## Calculated lattice parameter a and elastic constant C11 of crystals of the WC type

This table holds 12 crystals of the WC type. Each row gives the lattice parameter a and elastic constant C11, calculated with PBE in the unnamed code.

| crystal | a (Å) | C11 (GPa) |
|---|---|---|
| CaEu | 3.89 | 27 |
| NbAs | 3.43 | 224 |
| NbP | 3.33 | 262 |
| HfMn | 3.06 | 132 |
| NbC | 3.06 | 453 |
| NbN | 2.96 | 566 |
| TaN | 2.95 | 634 |
| MoN | 2.87 | 605 |
| WN | 2.87 | 642 |
| VN | 2.74 | 623 |
| CrN | 2.68 | 678 |
| CoCu | 2.50 | 291 |

The lattice parameter a and the elastic constant C11 tend to move in opposite directions. A larger lattice parameter a usually goes with a lower elastic constant C11. An exception is TaN against CoCu. Its lattice parameter a is larger (2.95 Å against 2.50 Å), yet its elastic constant C11 is higher (634 GPa against 291 GPa). CaEu has the largest lattice parameter a in the table, at 3.89 Å. CoCu has the smallest, at 2.50 Å.